In the following table I have gathered the minimum direct gaps of 7 crystals of three elements, which were obtained from PBEsol+U calculations carried out in SIESTA. These calculations start from crystal structures which had been relaxed with PBEsol beforehand. The mean atomic mass is included for comparison, and it is obtained from the chemical formula rather than from the calculations.

```
crystal   structure  minimum direct gap (eV)  mean atomic mass (u)
Sc3PO7          R3m                     4.82                 25.26
CaCrO4     I4_1/amd                     2.40                 26.01
VInO4        I4_1/a                     1.84                 38.29
MnSnO3          R-3                     0.87                 44.33
LuVO4        I4_1/a                     2.72                 48.32
Sr3Sn2O7     I4/mmm                     2.44                 51.02
ZrHfO4           Cm                     4.65                 55.62
```

- At 4.82 eV, the minimum direct gap of Sc3PO7 is the largest in the table, whereas MnSnO3 has the smallest minimum direct gap, with 0.87 eV.
- Knowing the minimum direct gap of a crystal in this table does not give a clear indication of its mean atomic mass.
- In terms of minimum direct gap, CaCrO4 and Sr3Sn2O7 are almost the same (2.40 eV against 2.44 eV), whereas their mean atomic mass is clearly different (26.01 u against 51.02 u).